## Data set: Young's modulus, bulk modulus and longitudinal speed of sound of crystals that contain gallium

For 8 crystals that contain gallium, we report the Young's modulus, bulk modulus and longitudinal speed of sound as obtained from calculations with PBE+D3, run in SIESTA 5.4.2.

```
crystal,Young's modulus (GPa),bulk modulus (GPa),longitudinal speed of sound (km/s)
AlGa2InO6 (R3),234.29,188.47,7.2
Ga4AsP3 (P-43m),122.62,78.03,5.8
Al3GaSb4 (P-43m),77.80,53.40,4.6
Ga3SbAs2 (I-4m2),88.98,57.81,4.5
Ga2CdS4 (I-4),56.18,42.39,4.2
LiGaTe2 (I-42d),40.84,35.05,3.5
Ga2CdSe4 (I-4),48.31,37.14,3.5
Ga2CdTe4 (I-4),39.84,28.39,3.0
```

Without a single exception, the crystals keep the same order whether they are arranged by bulk modulus or by Young's modulus.